Data: volume per atom, density and transverse speed of sound of crystals of four elements

The table lists volume per atom, density and transverse speed of sound for 6 crystals of four elements, calculated with PET-OMAD-S in UPET 0.3.1. Unlike the other values, the mean atomic mass is not computed. It is derived from the formula.

```
crystal     structure  volume per atom (Å³)  mean atomic mass (u)  density (g/cm³)  transverse speed of sound (km/s)
Zn2SiSnBi4        I-4                  32.0                   139             7.22                               1.5
NbAg3Te3S         R3m                  29.9                   104             5.78                               1.5
InTlTeS4          I-4                  26.0                    82             5.24                               1.5
In4B2Sb3P3       P3m1                  24.1                    78             5.40                               2.3
Mg3ZnTeSe3       Imma                  21.3                    63             4.91                               2.6
ScTaCd2As2       F222                  18.4                   100             9.01                               2.0
```

Mean atomic mass and transverse speed of sound tend to move in opposite directions: where mean atomic mass is higher, transverse speed of sound is mostly lower. Against the tendency: mean atomic mass 100 u for ScTaCd2As2 and 82 u for InTlTeS4, transverse speed of sound 2.0 km/s and 1.5 km/s. The transverse speed of sound of ScTaCd2As2 is thus higher despite its higher mean atomic mass.